## A table of density of states near the Fermi level and surface energy for films with (001) faces

In this example we computed the density of states near the Fermi level and surface energy of 12 films with (001) faces. Every calculation used PBE and was run in the unnamed plane-wave code.

| crystal | crystal structure | film | DOS within 0.2 eV of the Fermi level (states/eV per atom) | surface energy (J/m²) |
|---|---|---|---|---|
| HfC(001) | rock salt | 7.0 Å | 0.16 | 1.750 |
| TiC(001) | rock salt | 6.4 Å | 0.19 | 1.679 |
| Hf2TiCN2(001) | I4/mmm | 20.6 Å | 0.28 | 0.958 |
| Cu5Au(001) | P2/m | 12.8 Å | 0.31 | 1.430 |
| S(001) | Cmmm | 15.5 Å | 0.53 | 0.008 |
| W2MoSi6(001) | C2/m | 4.5 Å | 0.55 | 2.374 |
| WGe(001) | P2_13 | 12.5 Å | 0.59 | 1.694 |
| WMo(001) | Imma | 18.0 Å | 0.64 | 3.023 |
| Ta2C(001) | Fd-3m | 4.4 Å | 0.65 | 2.313 |
| W(001) | bcc | 20.7 Å | 0.70 | 4.005 |
| FeNi2(001) | I4/mmm | 5.3 Å | 0.94 | 2.108 |
| Fe(001) | bcc | 4.3 Å | 1.23 | 2.534 |

As a rule, a higher density of states near the Fermi level went along with a higher surface energy in this table. The rule was a tendency, and it had exceptions. The trend breaks for S(001) and HfC(001). Although the density of states near the Fermi level of S(001) is higher (0.53 states/eV per atom, compared with 0.16 states/eV per atom for HfC(001)), the surface energy of S(001) is lower (0.008 J/m², compared with 1.750 J/m²). Looking down the density of states near the Fermi level column, we found the largest value for Fe(001) (1.23 states/eV per atom) and the smallest for HfC(001) (0.16 states/eV per atom).